This section reports the band gaps of 10 crystals with the zinc-blende structure. The values were computed at the B3PW91 level using PySCF. Structural relaxation preceded these calculations and was done with PBEsol. The mean atomic mass is not a calculated result. It follows directly from the chemical formula.

```
crystal  band gap (eV)  mean atomic mass (u)
HgTe               0.0                164.09
CdTe               1.9                120.00
InSb               0.6                118.29
CdSe               1.7                 95.69
CsF                7.0                 75.95
GaAs               1.5                 72.32
CdS                2.3                 72.23
ZnS                3.6                 48.72
AlP                2.8                 28.98
BN                 6.3                 12.41
```

The mean atomic mass and the band gap tend to move in opposite directions. The tendency does not hold for CsF and AlP: CsF has the higher mean atomic mass, 75.95 u against 28.98 u, but a larger band gap, 7.0 eV against 2.8 eV. The tendency is broken once more by CdTe in comparison with GaAs. Of the two, CdTe shows the higher mean atomic mass, 120.00 u as opposed to 72.32 u. Its band gap of 1.9 eV is larger than that of GaAs, which is 1.5 eV. The band gap ranges from 0.0 eV for HgTe to 7.0 eV for CsF. Down the group, the band gap does not change in one direction: CdS 2.3 eV, CdSe 1.7 eV, CdTe 1.9 eV.